What follows is a table of work function, mean nearest-neighbour distance and surface energy for 6 films with (001) faces that contain silicon, all of it calculated with r2SCAN in VASP.

```
crystal	crystal structure	film	work function (eV)	mean nearest-neighbour distance (Å)	surface energy (J/m²)
SrSi2(001)	P4_132	6.6 Å	3.395	2.62	0.9
HfTa2Si6(001)	C222	13.3 Å	4.156	2.58	2.5
Ta2NbSi6(001)	C222	19.7 Å	4.186	2.58	2.6
HfPdSi(001)	Pnma	3.8 Å	3.559	2.46	2.3
OsSi(001)	P2_13	7.2 Å	4.896	2.39	2.8
CoSi(001)	P2_13	8.8 Å	4.546	2.29	2.1
```

If I sort the table by surface energy, OsSi(001) comes out on top at 2.8 J/m² and SrSi2(001) at the bottom at 0.9 J/m². The surface energy and the work function largely move in step: the higher the one, the larger the other, as a rule. The rule does not hold for HfTa2Si6(001) compared with CoSi(001). Its surface energy is higher (2.5 J/m² versus 2.1 J/m²), but its work function is smaller (4.156 eV versus 4.546 eV).